## Films that contain tellurium: electron affinity, ionisation energy, mean nearest-neighbour distance and minimum direct gap

The table below lists electron affinity, ionisation energy, mean nearest-neighbour distance and minimum direct gap for 9 films that contain tellurium, calculated with PBEsol in GPAW.

```json
[
  {"crystal": "Zn2TeSe(11-20)", "crystal structure": "R3m", "film": "4.1 Å", "electron affinity (eV)": 3.2, "ionisation energy (eV)": 5.58, "mean nearest-neighbour distance (Å)": 2.42, "minimum direct gap (eV)": 2.4},
  {"crystal": "CsInTe3(010)", "crystal structure": "P2_1/c", "film": "6.6 Å", "electron affinity (eV)": 2.9, "ionisation energy (eV)": 4.49, "mean nearest-neighbour distance (Å)": 2.97, "minimum direct gap (eV)": 1.7},
  {"crystal": "Zn5HgTe6(010)", "crystal structure": "Cm", "film": "6.5 Å", "electron affinity (eV)": 3.7, "ionisation energy (eV)": 5.15, "mean nearest-neighbour distance (Å)": 2.60, "minimum direct gap (eV)": 1.6},
  {"crystal": "YCuTe2(11-20)", "crystal structure": "P3m1", "film": "8.6 Å", "electron affinity (eV)": 3.6, "ionisation energy (eV)": 4.69, "mean nearest-neighbour distance (Å)": 2.64, "minimum direct gap (eV)": 1.2},
  {"crystal": "AlCuTe2(110)", "crystal structure": "I-42d", "film": "8.5 Å", "electron affinity (eV)": 4.2, "ionisation energy (eV)": 5.05, "mean nearest-neighbour distance (Å)": 2.54, "minimum direct gap (eV)": 1.2},
  {"crystal": "Zn2TeO(10-10)", "crystal structure": "–", "film": "7 Å, O at the surface", "electron affinity (eV)": 4.4, "ionisation energy (eV)": 5.42, "mean nearest-neighbour distance (Å)": 2.14, "minimum direct gap (eV)": 1.1},
  {"crystal": "PbTe(001)", "crystal structure": "rock salt", "film": "12.9 Å", "electron affinity (eV)": 3.6, "ionisation energy (eV)": 4.59, "mean nearest-neighbour distance (Å)": 3.05, "minimum direct gap (eV)": 1.0},
  {"crystal": "BaHfTe3(100)", "crystal structure": "Pnma", "film": "8.0 Å", "electron affinity (eV)": 4.5, "ionisation energy (eV)": 5.45, "mean nearest-neighbour distance (Å)": 2.88, "minimum direct gap (eV)": 0.9},
  {"crystal": "CdSnPbTe3(11-20)", "crystal structure": "P3m1", "film": "8.8 Å", "electron affinity (eV)": 4.2, "ionisation energy (eV)": 4.65, "mean nearest-neighbour distance (Å)": 2.90, "minimum direct gap (eV)": 0.8}
]
```

Sorting by mean nearest-neighbour distance roughly reverses the order by ionisation energy, with a larger mean nearest-neighbour distance usually meaning a lower ionisation energy. BaHfTe3(100) and AlCuTe2(110) do not fit the tendency. The mean nearest-neighbour distance of BaHfTe3(100) is larger (2.88 Å against 2.54 Å), while its ionisation energy is higher (5.45 eV against 5.05 eV). Mean ionisation energy: 5.38 eV for the 3 crystals that contain zinc, 4.82 eV for the remaining ones.